# Crystals of space group P31m: density and volume per atom

Here we list 10 crystals of space group P31m together with their density and volume per atom. The values are results of PET-MAD-S 1.6+D3(BJ) calculations that we run in UPET 0.3.1. The mean atomic mass needs no calculation, since the formula fixes it.

\begin{tabular}{lrrr}
\hline
crystal & density (g/cm³) & volume per atom (Å³) & mean atomic mass (u) \\
\hline
Ga6In6TeSe9S2 & 5.2 & 26.97 & 83.7 \\
SiGe2Pb3C6 & 8.2 & 14.70 & 72.3 \\
Al2Ga3SbAs3N3 & 5.3 & 16.93 & 54.3 \\
Ga2In2TeSeS2 & 5.0 & 26.75 & 80.0 \\
Si2GePb3C6 & 7.9 & 14.38 & 68.5 \\
Al3GaIn2N6 & 5.3 & 12.06 & 38.7 \\
Ga12Te9SeS2 & 5.2 & 28.23 & 88.7 \\
Zn2Cd2TeSe2S & 5.4 & 25.76 & 84.1 \\
Zn3Si2GeN6 & 5.3 & 10.66 & 34.1 \\
Al3Ga3Sb3AsP2 & 4.5 & 24.56 & 66.0 \\
\hline
\end{tabular}

- The table shows a tendency for volume per atom and mean atomic mass to rise together.
- Compare Al2Ga3SbAs3N3 with Si2GePb3C6: Al2Ga3SbAs3N3 has the larger volume per atom, 16.93 Å³ against 14.38 Å³, while its mean atomic mass of 54.3 u is lower than the 68.5 u of Si2GePb3C6.
- The volume per atom ranges from 10.66 Å³ for Zn3Si2GeN6 to 28.23 Å³ for Ga12Te9SeS2.